### Table of mean nearest-neighbour distance and density for crystals that contain strontium

Below are the mean nearest-neighbour distance and density of 9 crystals that contain strontium. These were computed, not measured. We used optB88-vdW as run in CP2K 2026.2. The mean atomic mass in the table followed directly from each formula.

| crystal | mean atomic mass (u) | mean nearest-neighbour distance (Å) | density (g/cm³) |
|---|---|---|---|
| SrPbAsI (R3m) | 124.16 | 3.105 | 5.744 |
| Sr2NbSnO6 (P4/mmm) | 48.29 | 2.212 | 5.717 |
| SrTiO3 (I4/mcm) | 36.70 | 2.106 | 5.028 |
| SrCaTi2O6 (I-42m) | 31.94 | 2.079 | 4.503 |
| SrSe (rock salt) | 83.30 | 3.137 | 4.480 |
| SrMg2Sb2 (P-3m1) | 75.95 | 3.004 | 4.059 |
| SrB6 (Pm-3m) | 21.78 | 1.892 | 3.457 |
| SrAl2 (cubic Laves) | 47.19 | 3.103 | 3.292 |
| SrCaSi (Pnma) | 51.93 | 3.100 | 2.888 |

The largest mean nearest-neighbour distance belonged to SrSe. It came to 3.137 Å. The smallest belonged to SrB6, at 1.892 Å. We saw a tendency in the table. Where the mean atomic mass was higher, the mean nearest-neighbour distance was mostly larger too. Compare SrMg2Sb2 with SrAl2. The mean atomic mass of SrMg2Sb2 was 75.95 u, that of SrAl2 was 47.19 u. The mean nearest-neighbour distance came to 3.004 Å and 3.103 Å. So the mean nearest-neighbour distance of SrMg2Sb2 was smaller, against the tendency.